# Crystals of three elements with their calculated c-axis product of resistivity and mean free path and density

This table gives calculated c-axis product of resistivity and mean free path and density for 13 crystals of three elements. The method is PBE, and the calculations were done in GPAW.

| crystal | c-axis product of resistivity and mean free path (×10⁻¹⁶ Ω m²) | density (g/cm³) |
|---|---|---|
| AlCuPt2 (P4/mmm) | 16.459 | 14.09 |
| WMo2C3 (R32) | 36.700 | 10.94 |
| TaNbP2 (P-6m2) | 35.924 | 8.72 |
| TiAl2W (P4/mmm) | 10.226 | 7.49 |
| TiNbC2 (P4/mmm) | 9.365 | 6.37 |
| Ti2AlAg (P4/mmm) | 16.854 | 5.75 |
| Al2NiCu (P-6m2) | 9.983 | 5.54 |
| ZrTiC (R3m) | 21.976 | 5.52 |
| TiAl2Ag (P-6m2) | 39.630 | 5.23 |
| TiAl2Mo (P4/mmm) | 10.133 | 5.21 |
| NbSiC2 (P-4m2) | 13.709 | 4.82 |
| Sc2BC2 (I4/mmm) | 10.274 | 3.50 |
| SrAl2Si2 (P-3m1) | 188.230 | 2.87 |

No clear trend links the densities to the c-axis products of resistivity and mean free path in these data. SrAl2Si2 has the largest c-axis product of resistivity and mean free path in the table, 188.230 ×10⁻¹⁶ Ω m². The smallest c-axis product of resistivity and mean free path belongs to TiNbC2, at 9.365 ×10⁻¹⁶ Ω m².